Crystals that contain barium: band gaps

We calculate the band gaps of 11 crystals that contain barium with PBE, running GPAW, and collect the results in this table. Before these calculations, we relax all crystal structures with PBEsol. We derive the mean atomic mass from the chemical formula, not from the calculations.

```
crystal        structure  band gap (eV)  mean atomic mass (u)
BaW2PbO8             I-4            3.6                    70
BaZr2PbO6           I4mm            3.4                    62
Ba2SrZr3O9          Cmmm            3.3                    52
BaSnC2S2N2Cl2         Pm            2.5                    44
BaSrZrTiO6          Pmmm            2.4                    46
Ba3ZrTi2O9        P4/mmm            1.8                    50
BaSnPCl              R3m            1.1                    81
BaFeTeS             Pmm2            0.0                    88
BaSr                Cmmm            0.0                   112
BaGe3           P6_3/mmc            0.0                    89
BaSrHgBi2           Ima2            0.0                   169
```

- The mean band gap is 2.9 eV among the 5 crystals that contain oxygen and 0.6 eV among the others.
- In most cases, a crystal whose mean atomic mass is higher has a smaller band gap.
- BaW2PbO8 breaks the pattern relative to BaSrZrTiO6. Its mean atomic mass is higher (70 u against 46 u), while its band gap is larger (3.6 eV against 2.4 eV).